Ionisation energy and minimum direct gap for a set of films that contain germanium

All ionisation energy and minimum direct gap values in the following table come from HSE06@PBE calculations in GPAW. The table covers 16 films that contain germanium. All calculations start from structures relaxed with another method, PBE.

```
crystal	crystal structure	film	ionisation energy (eV)	minimum direct gap (eV)
Si2Ge3Sn(100)	I-4m2	6.1 Å, H-capped	4.9	1.675
Si3Ge(010)	Imm2	12.9 Å, H-capped	4.8	1.357
Si5Ge(100)	I-4m2	7.8 Å, H-capped	5.1	1.901
Ga2SiGeO7(010)	Cm	12.2 Å	8.6	3.704
SiGe4(100)	C2/m	11.6 Å, H-capped	5.0	1.616
MgGeN2(11-20)	P3m1	6.5 Å	6.0	2.148
MgGeO3(100)	C2/m	11.6 Å	8.2	3.386
Ge2SnTe2Se(11-20)	P3m1	8.5 Å	5.0	1.204
In2Ge2O7(110)	C2/m	10.6 Å	8.8	3.385
HfGeO4(001)	I4_1/a	10.6 Å	8.8	5.538
Ge2N2O(110)	Imm2	11.8 Å	7.7	3.095
Ge2TeS(010)	Cm	4.0 Å	5.4	1.855
ZnGeP2(110)	I-42d	3.9 Å	6.2	2.067
Si2Ge(010)	Imm2	17.7 Å, H-capped	4.9	1.447
Ge4SnTe4S(010)	Cm	4.2 Å	5.0	1.364
SrMoGeO6(11-20)	P312	10.3 Å	8.4	4.144
```

As a rule, where the minimum direct gap is larger, the ionisation energy is higher too. Among the exceptions I count Si2Ge3Sn(100) and Ge2SnTe2Se(11-20). Here the crystal with the larger minimum direct gap, Si2Ge3Sn(100) (1.675 eV against 1.204 eV), has the lower ionisation energy (4.9 eV against 5.0 eV). No crystal in the table has a minimum direct gap above that of HfGeO4(001) (5.538 eV) or below that of Ge2SnTe2Se(11-20) (1.204 eV).